### Distance to the site's neighbours and substitution energy for a set of niobium-doped crystals

Below are the distance to the site's neighbours and substitution energy of 7 niobium-doped crystals. The values are results of r2SCAN calculations carried out with the unnamed code.

```
crystal     crystal structure                                                                defect  mean distance to neighbours (Å)  substitution energy (eV)
Ba3ZrHf2O9             P4/mmm                                            Nb-doped, cell of 30 atoms                           2.0545                       3.2
BaSrZr2O6               I-42m                                            Nb-doped, cell of 40 atoms                           2.0401                       2.9
FeNi3              Cu3Au type                                            Nb-doped, cell of 32 atoms                           2.5403                       0.0
YZrN2                    R-3m                                            Nb-doped, cell of 28 atoms                           2.3094                       1.7
ReO3                   P6_322  Nb-doped, +1.5% biaxial strain in the (0001) plane, cell of 24 atoms                           1.9806                      −3.4
Ta3Au                   Pm-3n                                            Nb-doped, cell of 32 atoms                           3.0296                      −0.1
Ta3S5                      P1                                            Nb-doped, cell of 32 atoms                           2.4681                      −0.2
```

Comparing the distance to the site's neighbours with the substitution energy for these crystals gives no clear relation. Nb-doped Ba3ZrHf2O9 has the highest substitution energy (3.2 eV) and Nb-doped ReO3 the lowest (−3.4 eV). Averaged over the 3 crystals that contain zirconium, the substitution energy is 2.6 eV, compared with −0.9 eV for the remaining crystals. All defects are taken as neutral. Their energies refer to atoms exchanged with the pure elements.